# Calculated lattice parameter c, formation energy and volume per atom of crystals of space group Cmc2_1 that contain nitrogen

The following table holds calculated values. It gives the lattice parameter c, formation energy and volume per atom for 10 crystals of space group Cmc2_1 that contain nitrogen. The calculations used SevenNet-l3i5 in SevenNet.

| crystal | c (Å) | formation energy (eV/atom) | volume per atom (Å³) |
|---|---|---|---|
| B2SbN3 | 4.2031 | -0.37 | 9.901 |
| AlB2N3 | 4.3588 | -1.04 | 7.283 |
| Sc2AlN3 | 4.5903 | -1.62 | 12.506 |
| Ge2N2O | 5.1741 | -0.57 | 14.201 |
| InB2N3 | 4.3810 | -0.33 | 8.428 |
| Ti2N2O | 5.4341 | -1.86 | 16.766 |
| LaTaN2F2 | 6.3218 | -2.22 | 15.053 |
| Ga2InN3 | 5.4090 | -0.31 | 13.035 |
| ScB2N3 | 4.2945 | -1.06 | 7.872 |
| Si2N2O | 4.8985 | -1.67 | 12.170 |

The table shows a tendency. The lattice parameter c mostly grows with the volume per atom. Compare B2SbN3 with AlB2N3. The volume per atom is larger for B2SbN3 (9.901 Å³ against 7.283 Å³). The lattice parameter c is smaller for B2SbN3 (4.2031 Å against 4.3588 Å). This runs against the tendency. Consider the 4 crystals that contain boron. Their volume per atom has a mean of 8.371 Å³. The other crystals have a mean volume per atom of 13.955 Å³. Ti2N2O has the largest volume per atom in the table, at 16.766 Å³. AlB2N3 has the smallest, at 7.283 Å³.